Calculated values of mean nearest-neighbour distance, degree of spin polarisation near the Fermi level and elastic constant C12 are given for 6 crystals of two elements. The calculations used PBEsol in the unnamed plane-wave code.

\begin{tabular}{lrrrr}
\hline
crystal & structure & mean nearest-neighbour distance (Å) & degree of spin polarisation (\%) & C12 (GPa) \\
\hline
Ru2Ge3 & I4/mmm & 2.587 & 5.63 & 206.67 \\
NiPd3 & Cu3Au type & 2.682 & 52.34 & 176.64 \\
Mn3Ge & Pm-3n & 2.299 & 42.26 & 175.47 \\
Fe3Ge2 & P-6m2 & 2.345 & 23.99 & 147.32 \\
FeCo8 & I4/mmm & 2.430 & 69.72 & 107.40 \\
Fe3Si & Pm-3n & 2.286 & 0.55 & 100.35 \\
\hline
\end{tabular}

The mean nearest-neighbour distance and the elastic constant C12 broadly move together: crystals with a larger mean nearest-neighbour distance generally have a higher elastic constant C12. Compare FeCo8 with Mn3Ge: the mean nearest-neighbour distance is 2.430 Å against 2.299 Å, so larger for FeCo8, while the elastic constant C12 of FeCo8 is lower, 107.40 GPa against 175.47 GPa. The 3 crystals that contain iron have a mean elastic constant C12 of 118.36 GPa, against 186.26 GPa for the others. Values of elastic constant C12 range from 100.35 GPa for Fe3Si to 206.67 GPa for Ru2Ge3. Compare Mn3Ge and Fe3Si: close in mean nearest-neighbour distance (2.299 Å, 2.286 Å), they are well apart in elastic constant C12 (175.47 GPa, 100.35 GPa).